The table below lists the mean nearest-neighbour distance and density of states near the Fermi level of 13 crystals that contain tungsten, as calculated with r2SCAN in the unnamed code. These calculations say nothing about whether each crystal can be made. Some of the crystals considered exist only on paper.

| crystal | structure | mean nearest-neighbour distance (Å) | DOS within 0.2 eV of the Fermi level (states/eV per atom) |
|---|---|---|---|
| Zr2TaWN2 | P4mm | 2.2417 | 0.80 |
| TiWN | R3m | 2.0920 | 0.56 |
| V3W5 | Im-3m | 2.6803 | 0.55 |
| TaRuWC | P-6m2 | 2.2863 | 0.54 |
| ZrTi2WN2 | Amm2 | 2.0707 | 0.52 |
| NbWSi2 | Immm | 2.5450 | 0.52 |
| V2W3C5 | P-6m2 | 2.1541 | 0.51 |
| Nb2V2WMo | C2/m | 2.7143 | 0.46 |
| W2C | CdI2 type | 2.1212 | 0.45 |
| TaWC2 | P-6m2 | 2.2095 | 0.41 |
| VW2Si6 | Fmmm | 2.5735 | 0.30 |
| W7Mo | P-4m2 | 2.5975 | 0.29 |
| NbWCN | Pmm2 | 2.1895 | 0.10 |

Of the crystals listed, Nb2V2WMo has the largest mean nearest-neighbour distance (2.7143 Å), while ZrTi2WN2 has the smallest mean nearest-neighbour distance (2.0707 Å). If the crystals are sorted by density of states near the Fermi level, the values of mean nearest-neighbour distance show no recognisable trend. The crystals TiWN and V3W5 have nearly the same density of states near the Fermi level (0.56 states/eV per atom and 0.55 states/eV per atom), yet their values of mean nearest-neighbour distance differ clearly: 2.0920 Å against 2.6803 Å.